The table lists the minimum direct gap and electronic permittivity of 6 crystals that contain titanium, calculated with LDA in VASP. Before these calculations, all structures had been relaxed with r2SCAN. The mean atomic mass is not a calculated result. It follows from the chemical formula.

| crystal | structure | mean atomic mass (u) | minimum direct gap (eV) | electronic relative permittivity |
|---|---|---|---|---|
| TiO2 | rutile | 26.62 | 1.77 | 8.10 |
| CaTiO3 | R-3 | 27.19 | 3.61 | 4.79 |
| Sc2TiSnO7 | Cm | 33.50 | 4.16 | 4.19 |
| Sr2TiO4 | I4/mmm | 41.01 | 2.08 | 5.07 |
| SrTi2PbO6 | Pmm2 | 48.65 | 2.16 | 6.49 |
| Sr3HfTiO7 | I4mm | 50.10 | 2.05 | 4.83 |

The electronic permittivity and the minimum direct gap tend to move in opposite directions. Where the electronic permittivity is higher, the minimum direct gap is mostly smaller. One exception is SrTi2PbO6 against Sr3HfTiO7: SrTi2PbO6 has the higher electronic permittivity (6.49 against 4.83), yet its minimum direct gap is larger (2.16 eV against 2.05 eV). TiO2 has the highest electronic permittivity in the table, 8.10, and Sc2TiSnO7 the lowest, 4.19.